Listed here are 8 rhenium-doped crystals that contain silicon with their distance to the site's neighbours and change in volume per atom. The values come from calculations with r2SCAN, run in the unnamed code.

| crystal | crystal structure | defect | mean distance to neighbours (Å) | change in volume (%) |
|---|---|---|---|---|
| RuSi | P2_13 | Re-doped, cell of 32 atoms | 2.70 | 0.3 |
| WSiGe | Pmmn | Re-doped, cell of 24 atoms | 2.68 | -0.3 |
| PtSi | Pnma | Re-doped, cell of 32 atoms | 2.65 | -0.4 |
| BaSi2 | Pnma | Re-doped, cell of 24 atoms | 2.56 | -1.0 |
| NiSi2 | fluorite | Re-doped, cell of 48 atoms | 2.53 | 0.4 |
| SiC | P6_3mc | Re-doped, cell of 32 atoms | 2.00 | 2.2 |
| Si3N4 | P31c | Re-doped, cell of 28 atoms | 1.95 | 3.1 |
| SiO2 | P4_2/mnm | Re-doped, cell of 48 atoms | 1.95 | 2.6 |

A larger distance to the site's neighbours goes, on the whole, with a smaller change in volume per atom. Compared with Re-doped BaSi2, Re-doped RuSi has a larger distance to the site's neighbours, 2.70 Å against 2.56 Å. Even so, its change in volume per atom of 0.3 % is larger than that of Re-doped BaSi2, -1.0 %.